## Crystals of four elements: band gap and effective hole mass

For 9 crystals of four elements we calculated the band gap and effective hole mass with LDA in GPAW 26.7.0 with local orbitals. The values are set out in the following table. Structural relaxation was carried out separately, with r2SCAN+rVV10, prior to these calculations. The mean atomic mass column comes from the formula alone and involves no calculation.

| crystal | structure | band gap (eV) | hole mass (mₑ) | mean atomic mass (u) |
|---|---|---|---|---|
| Sn4TeSe2S | Pm | 0.5 | 0.932 | 99.1 |
| ScPbPI2 | P-6m2 | 0.8 | 0.755 | 107.4 |
| Ge8Te3Se4S | Pm | 0.7 | 0.568 | 82.0 |
| Ge3SnTeSe3 | Pm | 0.5 | 0.356 | 87.6 |
| GeAs4Te6S | P-3m1 | 0.4 | 0.272 | 97.5 |
| GeBi4Te6S | P-3m1 | 0.4 | 0.170 | 142.2 |
| Sn4Te2SeS | Pm | 0.3 | 0.164 | 105.1 |
| ScGe2SbTe5 | P3m1 | 0.4 | 0.156 | 105.6 |
| Pb8Te3Se4S | Pm | 0.3 | 0.131 | 149.3 |

At the top of the range for effective hole mass is Sn4TeSe2S, with 0.932 mₑ. At the bottom is Pb8Te3Se4S, with 0.131 mₑ. On the whole, crystals with a larger band gap also have a larger effective hole mass. Ge8Te3Se4S and Sn4TeSe2S are an exception: the band gap of Ge8Te3Se4S is larger (0.7 eV against 0.5 eV), but its effective hole mass of 0.568 mₑ is smaller than that of Sn4TeSe2S (0.932 mₑ).